### A table of effective electron mass and minimum direct gap for crystals of four elements

The values in the following table, the effective electron mass and minimum direct gap of 10 crystals of four elements, were obtained from r2SCAN+D3(BJ) calculations in VASP. All structures had been relaxed with PBE+D3(BJ) before the properties were calculated with a different method.

```
crystal               electron mass (mₑ)  minimum direct gap (eV)
AlGaB2N4 (Pmm2)                    0.483                    3.381
Sr3Ga2Cl2O5 (I4/mmm)               0.350                    3.127
Mg3Ga2Cl2O5 (I4/mmm)               0.473                    2.828
Li2CuBr2Cl (P3m1)                  0.392                    2.808
AlB3P2N2 (Cm)                      0.742                    2.165
Na4SrTe2F2 (P4/mmm)                0.416                    1.100
GaBAsN (P-6m2)                     0.201                    0.893
In8TeSe6S (R3m)                    0.115                    0.718
GeSnSe3S (Cm)                      0.318                    0.666
In4Te2SeS (Cm)                     0.100                    0.504
```

The effective electron mass and the minimum direct gap largely go together: a larger effective electron mass usually comes with a larger minimum direct gap. Not every pair fits, however. Compared with Sr3Ga2Cl2O5, AlB3P2N2 has the larger effective electron mass, 0.742 mₑ against 0.350 mₑ, and still its minimum direct gap of 2.165 eV is smaller than the 3.127 eV of Sr3Ga2Cl2O5. If we separate the 3 crystals that contain selenium from the rest, their mean effective electron mass is 0.178 mₑ, compared with 0.437 mₑ for the rest. Whether each of these crystals can be made is not something these calculations can decide, and some of them have so far existed only on paper.